## Table of net spin moment per atom, lattice parameter a and degree of spin polarisation near the Fermi level for crystals of space group P-6m2 that contain tellurium

The table below lists the net spin moment per atom, lattice parameter a and degree of spin polarisation near the Fermi level of 16 crystals of space group P-6m2 that contain tellurium, all calculated with rev-vdW-DF2 in VASP.

```
crystal    net moment per atom (μB)  a (Å)  degree of spin polarisation (%)
TiReTe4                       0.021   3.68                             0.99
TaCrTe4                       0.340   3.67                            34.19
ReSnTe2S2                     0.028   3.64                             3.68
TaFeTe4                       0.283   3.63                            18.30
VMnTe4                        0.518   3.61                            47.61
VCoTe4                        0.122   3.61                            35.71
VPtTe2Se2                     0.094   3.60                            23.83
CrMoTe4                       0.339   3.59                            67.52
NbVTe2Se2                     0.153   3.51                             4.41
VTeSe                         0.266   3.44                            24.11
VMoTe2Se2                     0.156   3.41                            19.50
NbFeTe2S2                     0.248   3.41                            10.33
TaFeTe2S2                     0.239   3.40                            10.23
VReTe2S2                      0.146   3.39                            18.36
VWTe2S2                       0.154   3.30                            26.83
FeSbTe2S2                     0.224   3.27                            12.29
```

In this table the lattice parameter a and the net spin moment per atom show no clear relation to each other.

Whether a given crystal can be made is outside what these calculations reveal, and a few of those listed exist only on paper.